Table of band gaps, crystals that contain fluorine

This table holds calculated band gaps for 10 crystals that contain fluorine. The method was HSE06, and the program was the unnamed code. The mean atomic mass is not a calculated result. It follows from the formula.

| crystal | band gap (eV) | mean atomic mass (u) |
|---|---|---|
| LiF (CsCl type) | 10.07 | 13 |
| NaF (zinc blende) | 7.59 | 21 |
| CaF2 (fluorite) | 9.37 | 26 |
| KF (CsCl type) | 8.60 | 29 |
| NiF2 (rutile) | 5.49 | 32 |
| ZnF2 (rutile) | 6.14 | 34 |
| CsCaF3 (cubic perovskite) | 9.12 | 46 |
| AgF (CsCl type) | 1.39 | 63 |
| BaBrF (P4/nmm) | 6.06 | 79 |
| TlF (Pbcm) | 4.17 | 112 |

The band gap spans from 1.39 eV for AgF to 10.07 eV for LiF. A larger band gap usually goes with a lower mean atomic mass in this table. The trend fails for CsCaF3 against NaF. Band gap: 9.12 eV and 7.59 eV. Mean atomic mass: 46 u and 21 u. The mean atomic mass of CsCaF3 is higher despite the larger band gap. The band gap hardly separates ZnF2 (6.14 eV) from BaBrF (6.06 eV). The mean atomic mass does, at 34 u and 79 u.